**Crystals of space group P-43m that contain nitrogen: lattice parameter a and density**

For 6 crystals of space group P-43m that contain nitrogen, lattice parameter a and density were computed with PET-OMat-S+D3(BJ), using UPET, and are collected below. For reference, the mean atomic mass is read off the formula rather than calculated.

| crystal | a (Å) | density (g/cm³) | mean atomic mass (u) |
|---|---|---|---|
| Ga3InN4 | 4.6415 | 6.3 | 48 |
| Al3InN4 | 4.5272 | 4.5 | 31 |
| Sc3InN4 | 4.8940 | 4.3 | 38 |
| GaIn3N4 | 4.8876 | 6.7 | 59 |
| GaAl3N4 | 4.4067 | 4.0 | 26 |
| AlIn3N4 | 4.8462 | 6.2 | 53 |

Of all entries, Sc3InN4 comes out with the largest lattice parameter a (4.8940 Å) and GaAl3N4 with the smallest lattice parameter a (4.4067 Å). There is a general tendency for a higher mean atomic mass to come with a larger lattice parameter a. Not every pair follows the tendency. The mean atomic mass of AlIn3N4 is higher than that of Sc3InN4 (53 u versus 38 u), while its lattice parameter a of 4.8462 Å is smaller than the 4.8940 Å of Sc3InN4. Those that contain aluminium, 3 in number, average a lattice parameter a of 4.5934 Å. For the other crystals the mean is 4.8077 Å.